### Calculated minimum direct gap and effective electron mass of crystals of three elements

We have now completed PBEsol+D3(BJ) calculations in GPAW for 12 crystals of three elements, and the table below gives the resulting minimum direct gap and effective electron mass for each of them. Before these calculations, the crystal structures had been relaxed with r2SCAN.

| crystal | structure | minimum direct gap (eV) | electron mass (mₑ) |
|---|---|---|---|
| KClF4 | I4/mcm | 3.5 | 1.566 |
| MgGeO3 | R32 | 3.2 | 0.308 |
| SiGe5N8 | Pm | 2.5 | 0.290 |
| AlGa5N6 | R3 | 2.3 | 0.196 |
| Na2HgI4 | P-42m | 2.0 | 0.429 |
| ZnPb2O3 | C2/m | 1.9 | 0.716 |
| Si6GeC5 | P31m | 1.4 | 0.340 |
| Au5Cl4F | I4/mmm | 1.2 | 0.367 |
| Ga5As3P2 | Imm2 | 1.0 | 0.060 |
| BeCd4Se5 | I-4 | 0.9 | 0.084 |
| Zn5HgTe6 | Pm | 0.7 | 0.057 |
| InAlSb2 | P3m1 | 0.3 | 0.032 |

In most cases, the crystals whose minimum direct gap is larger are also those whose effective electron mass is larger. The comparison between MgGeO3 and ZnPb2O3 runs the other way. Although the minimum direct gap of MgGeO3 is larger, at 3.2 eV against 1.9 eV, its effective electron mass is smaller, at 0.308 mₑ against 0.716 mₑ. Of all the entries, KClF4 shows the largest effective electron mass, namely 1.566 mₑ, and InAlSb2 the smallest, namely 0.032 mₑ.